Calculated values of distance to the site's neighbours and change in volume per atom are given below for 12 aluminium-doped crystals. All calculations used PBE and were run in CP2K.

| crystal | crystal structure | defect | mean distance to neighbours (Å) | change in volume (%) |
|---|---|---|---|---|
| Ge | diamond | Al-doped, cell of 32 atoms | 2.49 | 0.122 |
| Pb5Se3S2 | C2/m | Al-doped, cell of 30 atoms | 2.67 | -1.094 |
| Au2Pb | cubic Laves | Al-doped, cell of 24 atoms | 3.33 | -1.751 |
| SiGe | R3m | Al-doped, +0.5% biaxial strain in the (0001) plane, cell of 32 atoms | 2.44 | 0.428 |
| TiSiC2 | P3m1 | Al-doped, cell of 36 atoms | 2.01 | -0.253 |
| Ge3N4 | P6_3/m | Al-doped, cell of 28 atoms | 1.86 | 0.135 |
| Si3Ge4Sn | R3m | Al-doped, cell of 32 atoms | 2.47 | -1.660 |
| Si3Ge5 | Cm | Al-doped, cell of 32 atoms | 2.45 | 0.191 |
| ZrSiC2 | P6_3mc | Al-doped, cell of 32 atoms | 2.08 | 0.900 |
| SiGe3 | P-4m2 | Al-doped, cell of 32 atoms | 2.48 | 0.683 |
| TaSi2C3 | P3m1 | Al-doped, cell of 24 atoms | 2.02 | -1.501 |
| CdO | wurtzite | Al-doped, cell of 36 atoms | 1.82 | -2.580 |

- At the top of the range for distance to the site's neighbours is Al-doped Au2Pb, with 3.33 Å. At the bottom is Al-doped CdO, with 1.82 Å.
- For this set of crystals, knowing the distance to the site's neighbours gives little guide to the change in volume per atom.
- Although the distance to the site's neighbours of Al-doped SiGe (2.44 Å) is close to that of Al-doped Si3Ge4Sn (2.47 Å), their changes in volume per atom differ markedly: 0.428 % against -1.660 %.
- For the 3 entries that contain carbon, the mean distance to the site's neighbours is 2.04 Å. The remaining entries have a mean of 2.45 Å.